Quantum ESPRESSO 7.5 calculations at the PBEsol level gave the maximum shift of a host atom and maximum gap near the Fermi level of 11 lithium interstitials shown in the table.

```
crystal   crystal structure                             defect  max. shift of a host atom (Å)  max. gap near the Fermi level (eV)
Sc5InN6               P-3m1  Li interstitial, cell of 37 atoms                            0.3                                0.30
LiO                   P-62m  Li interstitial, cell of 37 atoms                            0.3                                0.67
WO3               ReO3 type  Li interstitial, cell of 33 atoms                            0.0                                0.71
AlIn3O6                  R3  Li interstitial, cell of 41 atoms                            0.3                                1.72
K6MgO4               P6_3mc  Li interstitial, cell of 45 atoms                            1.3                                1.78
Ge3N4                 Fd-3m  Li interstitial, cell of 29 atoms                            0.3                                1.82
TiO2               P4_2/mnm  Li interstitial, cell of 25 atoms                            0.2                                2.12
YScAl4N6                 Cm  Li interstitial, cell of 37 atoms                            0.2                                2.37
HfWO5                Pmc2_1  Li interstitial, cell of 29 atoms                            0.3                                2.40
AlN                wurtzite  Li interstitial, cell of 37 atoms                            0.1                                4.04
Na2BrCl              P4/mmm  Li interstitial, cell of 33 atoms                            0.5                                4.36
```

The largest maximum gap near the Fermi level in the table is that of the Li interstitial in Na2BrCl, 4.36 eV, and the smallest is that of the Li interstitial in Sc5InN6, 0.30 eV. Comparing the maximum shift of a host atom with the maximum gap near the Fermi level for these crystals gives no clear relation.